We calculated the band gaps of 10 crystals of space group Cmc2_1 with LDA, using VASP. The results are shown in the table below. Before these calculations, the crystal structures had been relaxed with PBE. Unlike the other columns, the mean atomic mass needs no calculation of this kind. We can work it out from the formula alone.

\begin{tabular}{lrr}
\hline
crystal & band gap (eV) & mean atomic mass (u) \\
\hline
WP2 & 0.00 & 81.93 \\
Ag2GeS3 & 0.26 & 64.09 \\
Ag2CS3 & 0.20 & 53.99 \\
Rb2S3 & 1.14 & 53.42 \\
La2Ti2O7 & 2.82 & 44.14 \\
Sc2ZrHfO7 & 2.89 & 42.87 \\
Sc2ZrGeO7 & 1.73 & 33.25 \\
Sc2ZrSiO7 & 2.20 & 29.20 \\
CsAlH4 & 2.47 & 27.32 \\
Si2N2O & 4.75 & 20.04 \\
\hline
\end{tabular}

Of all the crystals in the table, Si2N2O has the largest band gap, at 4.75 eV, and WP2 has the smallest band gap, at 0.00 eV. Comparing any two crystals in the table, the one with the higher mean atomic mass will usually have the smaller band gap. This is a general pattern rather than a rule without exceptions. La2Ti2O7 does not follow this pattern. Its mean atomic mass of 44.14 u is higher than the 33.25 u of Sc2ZrGeO7, yet its band gap, 2.82 eV, is larger than that of Sc2ZrGeO7 (1.73 eV). Taking the mean band gap over the 5 crystals that contain oxygen gives 2.88 eV. For the remaining crystals, the mean is 0.81 eV.